Below are the ionisation energy, band gap and electron affinity for 10 films that contain oxygen. All values are my own calculations, done with PBE in VASP.

| crystal | crystal structure | film | ionisation energy (eV) | band gap (eV) | electron affinity (eV) |
|---|---|---|---|---|---|
| ScHO2(010) | Pnma | 4.9 Å | 5.284 | 3.3 | 1.955 |
| Li6TeO6(10-11) | R-3 | 5.0 Å | 4.723 | 2.7 | 2.057 |
| MgO(110) | zinc blende | 11.4 Å | 5.494 | 2.8 | 2.676 |
| Sr2ZrSnO6(100) | I4/m | 8.7 Å | 5.880 | 2.5 | 3.359 |
| ZrTiO4(001) | – | 8 Å, O at the surface | 6.204 | 2.5 | 3.751 |
| InCu3O2(0001) | R-3m | 13.1 Å | 4.342 | 0.5 | 3.881 |
| TiO2(001) | – | 9 Å, O at the surface | 6.399 | 2.5 | 3.916 |
| MgZn3O4(010) | Cm | 4.9 Å | 5.832 | 1.9 | 3.976 |
| GaCuO2(11-20) | P6_3/mmc | 4.5 Å | 4.825 | 0.6 | 4.234 |
| Si4SO7(010) | – | 9 Å, S at the surface | 6.059 | 1.0 | 5.036 |

As a rule in this table, a larger band gap goes together with a smaller electron affinity. I note MgZn3O4(010) against InCu3O2(0001) as an exception: the band gap is 1.9 eV vs. 0.5 eV, so the band gap of MgZn3O4(010) is larger, while its electron affinity, 3.976 eV, is larger than the 3.881 eV I get for InCu3O2(0001). Of all entries, ScHO2(010) comes out with the largest band gap (3.3 eV). The smallest band gap is that of InCu3O2(0001), at 0.5 eV.